Here are 9 films with (11-20) faces, each with its electron affinity and band gap as calculated using PBEsol in Quantum ESPRESSO 7.5.

```
crystal            crystal structure                   film  electron affinity (eV)  band gap (eV)
AlB4As5(11-20)                   R3m                  3.5 Å                    4.19           1.32
ZnCdSeS(11-20)                  P3m1                  8.0 Å                    4.02           1.86
SnPb4TeS4(11-20)                 R3m                  4.2 Å                    3.24           1.40
AlGa4As3P2(11-20)                R3m                  7.9 Å                    4.18           1.01
In5SbP4(11-20)                   R3m                  6.4 Å                    4.62           0.47
RbSrCO3F(11-20)                    –  8 Å, O at the surface                    1.69           3.63
Al4InP5(11-20)                   R3m                  3.9 Å                    3.83           2.09
Al3In2AsP4(11-20)                R3m                  4.0 Å                    3.77           1.95
Ga3In2As5(11-20)                 R3m                  4.1 Å                    3.71           1.50
```

RbSrCO3F(11-20) has the largest band gap in the table, 3.63 eV, and In5SbP4(11-20) the smallest band gap, 0.47 eV. Where the electron affinity is larger, the band gap is usually smaller. The comparison of Al4InP5(11-20) with SnPb4TeS4(11-20) goes against the trend. With 3.83 eV to 3.24 eV, Al4InP5(11-20) has the larger electron affinity, but with 2.09 eV to 1.40 eV, its band gap is the larger of the two.